**Substitution energy, density of states near the Fermi level and change in volume per atom computed for a set of point defects in crystals that contain boron**

The table lists the substitution energy, density of states near the Fermi level and change in volume per atom of 12 point defects in crystals that contain boron, calculated with r2SCAN in the unnamed code.

| crystal | crystal structure | defect | substitution energy (eV) | DOS within 0.4 eV of the Fermi level (states/eV per atom) | change in volume (%) |
|---|---|---|---|---|---|
| HfB2 | P6/mmm | Ti-doped, cell of 24 atoms | 0.1 | 0.11 | -1.532 |
| ZrB2 | P6/mmm | Mo-doped, cell of 54 atoms | 2.6 | 0.15 | -0.958 |
| WB3 | R-3m | P-doped, cell of 32 atoms | 2.7 | 0.15 | 2.629 |
| ThWB4 | Cmmm | Mn-doped, cell of 24 atoms | 0.0 | 0.26 | -0.589 |
| ThB2C | R-3m | P-doped, cell of 24 atoms | 0.9 | 0.31 | 2.712 |
| NbB2 | P6/mmm | Zr-doped, cell of 24 atoms | -0.9 | 0.31 | 1.290 |
| VB2 | P6/mmm | Mo-doped, cell of 24 atoms | 1.5 | 0.37 | 1.717 |
| LaBC | I4mm | Ca-doped, cell of 24 atoms | 1.6 | 0.38 | -1.431 |
| V5SiB2 | I4/mcm | Nb-doped, cell of 32 atoms | 0.4 | 0.40 | 1.559 |
| LuOs3B2 | P6/mmm | Ru-doped, cell of 36 atoms | -0.3 | 0.55 | -0.101 |
| LaCd2Ru2B | P4/mmm | Ir-doped, cell of 24 atoms | -0.8 | 0.58 | 0.029 |
| YRu3B2 | Cmmm | Zr-doped, −1.6% biaxial strain in the (10-10) plane, cell of 36 atoms | -0.1 | 0.59 | 0.088 |

The change in volume per atom showed no clear dependence on density of states near the Fermi level across the table. P-doped ThB2C had the largest change in volume per atom in the table (2.712 %), and Ti-doped HfB2 had the smallest change in volume per atom (-1.532 %). Only neutral defects were considered, with energies for atoms exchanged with the pure elements.